### Table of Poisson's ratio and volume per atom for crystals that contain scandium

Please find below the Poisson's ratio and volume per atom of 15 crystals that contain scandium, which I calculated with PET-MAD-S 1.6+D3(BJ) in UPET 0.3.1.

```
crystal	structure	Poisson's ratio	volume per atom (Å³)
YScN2	P4/nmm	0.166	13.0
YSc4N5	I4/mmm	0.167	11.9
YSc4N5	I4/m	0.170	11.8
Y2ScInN4	I-4m2	0.232	13.3
Sc5In3N8	Cmm2	0.233	11.7
ScBiTe3	R3m	0.238	31.9
Sc4AlGaIn2N8	Cm	0.242	10.8
ScBi2SbTe6	Cm	0.248	33.0
YScInN3	Imm2	0.249	12.7
Sc2GaN3	P-3m1	0.257	10.5
YScGaN3	Pmmm	0.274	11.8
ScAl2F9	P4/mmm	0.275	13.3
Sc3Ga3WO12	R3	0.302	10.8
YSc2F9	P-3m1	0.319	17.6
ScInN2	R3m	0.345	14.9
```

The largest volume per atom belongs to ScBi2SbTe6 (33.0 Å³), and the smallest volume per atom to Sc2GaN3 (10.5 Å³). Across these crystals, the volume per atom and the Poisson's ratio vary without any clear relation to each other. Of the crystals in the table, 10 contain nitrogen. Their mean volume per atom is 12.2 Å³, while that of the others is 21.3 Å³. For YSc4N5 (I4/mmm) and YScGaN3, the volume per atom hardly differs (11.9 Å³ against 11.8 Å³), while the Poisson's ratio differs clearly (0.167 against 0.274).